## Table of work function, surface energy and mean nearest-neighbour distance for films with (010) faces that contain oxygen

The calculations covered 6 films with (010) faces that contain oxygen. They were done in VASP 6.6.1 with LDA. The table records the work function, surface energy and mean nearest-neighbour distance for each.

```json
[
  {"crystal": "VRuO4(010)", "crystal structure": "Cmmm", "film": "9.9 Å", "work function (eV)": 6.425, "surface energy (J/m²)": 1.262, "mean nearest-neighbour distance (Å)": 1.8520},
  {"crystal": "VWO4(010)", "crystal structure": "Cmmm", "film": "6.7 Å", "work function (eV)": 5.985, "surface energy (J/m²)": 1.148, "mean nearest-neighbour distance (Å)": 1.8736},
  {"crystal": "MgZnO2(010)", "crystal structure": "Cmmm", "film": "11.6 Å", "work function (eV)": 5.253, "surface energy (J/m²)": 3.486, "mean nearest-neighbour distance (Å)": 1.8981},
  {"crystal": "IrWO4(010)", "crystal structure": "Cmmm", "film": "9.9 Å", "work function (eV)": 5.024, "surface energy (J/m²)": 1.330, "mean nearest-neighbour distance (Å)": 1.9484},
  {"crystal": "Li2CuO2(010)", "crystal structure": "Immm", "film": "5.4 Å", "work function (eV)": 3.625, "surface energy (J/m²)": 0.787, "mean nearest-neighbour distance (Å)": 1.8673},
  {"crystal": "TiO(010)", "crystal structure": "C2/m", "film": "6.1 Å", "work function (eV)": 3.098, "surface energy (J/m²)": 1.564, "mean nearest-neighbour distance (Å)": 1.9795}
]
```

A larger work function generally went with a smaller mean nearest-neighbour distance. This was a tendency, not a strict rule. MgZnO2(010) went against this. Its work function was larger than that of Li2CuO2(010) (5.253 eV against 3.625 eV). Yet its mean nearest-neighbour distance was larger: 1.8981 Å against 1.8673 Å. The work function ranged from 3.098 eV for TiO(010) to 6.425 eV for VRuO4(010).